# Results for point defects in crystals that contain ruthenium: maximum atomic spin moment, density of states near the Fermi level and distance to the site's neighbours

The table lists maximum atomic spin moment, density of states near the Fermi level and distance to the site's neighbours for 14 point defects in crystals that contain ruthenium, calculated with PBEsol in the unnamed code.

| crystal | crystal structure | defect | max. spin moment of an atom (μB) | DOS within 0.4 eV of the Fermi level (states/eV per atom) | mean distance to neighbours (Å) |
|---|---|---|---|---|---|
| SrRuP2O8 | C2/m | 3.12% N | 1.17 | 0.24 | 1.6596 |
| RuO2 | P4_2/mnm | Mn-doped, cell of 24 atoms | 2.20 | 0.66 | 1.9011 |
| Ba4LaRu3O12 | C2/m | Mn-doped, cell of 40 atoms | 2.38 | 0.38 | 1.9271 |
| Ba2RuSnO6 | P4/mmm | Cr-doped, cell of 40 atoms | 1.80 | 0.43 | 1.9534 |
| Ba2TiRuO6 | Fm-3m | Zr-doped, cell of 40 atoms | 1.03 | 0.31 | 2.0508 |
| Sr2RuSnO6 | I4/m | Pb-doped, cell of 40 atoms | 1.05 | 0.33 | 2.2119 |
| VRu | CsCl type | 25% Mn | 3.07 | 1.20 | 2.5683 |
| CoNi4Ru3 | P2/m | Rh-doped, cell of 32 atoms | 1.75 | 1.42 | 2.5830 |
| ThRu2 | I4_1/amd | Co-doped, +1% biaxial strain in the (001) plane, cell of 24 atoms | 0.68 | 1.14 | 2.6142 |
| Ni3Pt2Ru | C2/m | 5.56% Cu | 0.50 | 1.50 | 2.6284 |
| MnRu2Sb | Heusler | Co-doped, cell of 32 atoms | 3.48 | 0.65 | 2.6508 |
| SrRuO3 | Imma | K-doped, cell of 30 atoms | 0.93 | 0.55 | 2.6512 |
| AlRu | CsCl type | 25% Gd | 6.97 | 0.54 | 2.7361 |
| BaRuO3 | cubic perovskite | Pb-doped, cell of 35 atoms | 0.78 | 0.65 | 2.7855 |

Distance to the site's neighbours and maximum atomic spin moment do not follow each other in any evident way here. Co-doped ThRu2 and Co-doped MnRu2Sb have nearly the same distance to the site's neighbours (2.6142 Å and 2.6508 Å) but clearly different maximum atomic spin moments (0.68 μB and 3.48 μB). The largest value of maximum atomic spin moment is found for AlRu with 25% Gd, the smallest for Ni3Pt2Ru with 5.56% Cu. The two values are 6.97 μB and 0.50 μB.